Calculated band gaps of crystals with the half-Heusler structure

The table below lists the band gaps of 8 crystals with the half-Heusler structure, as calculated with HSE03 in VASP 6.6.1. Prior to these calculations, the crystal structures had been relaxed with PBEsol. The column for mean atomic mass requires no calculation, since it is determined by the formula.

| crystal | band gap (eV) | mean atomic mass (u) |
|---|---|---|
| LuNiSb | 0.2 | 118.5 |
| LuPdSb | 0.3 | 134.4 |
| LuPtSb | 0.4 | 163.9 |
| TiNiGe | 0.7 | 59.7 |
| TiPdSi | 1.0 | 60.8 |
| NbFeAs | 1.2 | 74.6 |
| TiPtGe | 1.5 | 105.2 |
| LiZnN | 1.8 | 28.8 |

In general, the higher the mean atomic mass, the smaller the band gap, with some exceptions. This does not hold for TiPtGe and TiNiGe. The mean atomic mass is 105.2 u for TiPtGe and 59.7 u for TiNiGe, while the band gap is 1.5 eV and 0.7 eV, so the band gap of TiPtGe is larger.